Computed change in volume per atom, substitution energy and distance to the site's neighbours across point defects in crystals that contain germanium

Below are 11 point defects in crystals that contain germanium with their change in volume per atom, substitution energy and distance to the site's neighbours, as calculated using UPET with PET-MAD-S 1.6.

```
crystal     crystal structure                      defect  change in volume (%)  substitution energy (eV)  mean distance to neighbours (Å)
Si3Ge3N8                   Pm  Ga-doped, cell of 28 atoms                   0.8                      0.68                           1.8686
Si13Ge3                    Cm   P-doped, cell of 32 atoms                  -0.4                      0.12                           2.3828
SiGe2Pb                   R3m  Bi-doped, cell of 28 atoms                   0.5                      0.15                           2.7294
ThGeSe                 I4/mmm  Bi-doped, cell of 30 atoms                   1.3                      0.39                           3.0986
BaSrZrGeO6              F-43m  La-doped, cell of 40 atoms                  -0.4                     -1.06                           2.7554
Si3GeC2                 I-4m2   N-doped, cell of 30 atoms                  -0.2                      0.21                           1.9400
Si3Ge2C                    Cm  Al-doped, cell of 36 atoms                   0.3                     -0.21                           2.0029
SiGe                       P1  Sb-doped, cell of 48 atoms                   1.1                      0.73                           2.5792
SiGe7                    P3m1  As-doped, cell of 32 atoms                   1.0                      0.36                           2.5215
SiGeO4                   Cmmm  Sb-doped, cell of 24 atoms                   3.4                      2.80                           1.9559
Si2GeC                   P3m1   N-doped, cell of 32 atoms                   0.6                      0.27                           2.0694
```

Substitution energy and change in volume per atom tend to rise together here, with some exceptions. Against the tendency, Ga-doped Si3Ge3N8 shows a higher substitution energy than Bi-doped ThGeSe (0.68 eV vs. 0.39 eV), while its change in volume per atom is smaller (0.8 % vs. 1.3 %).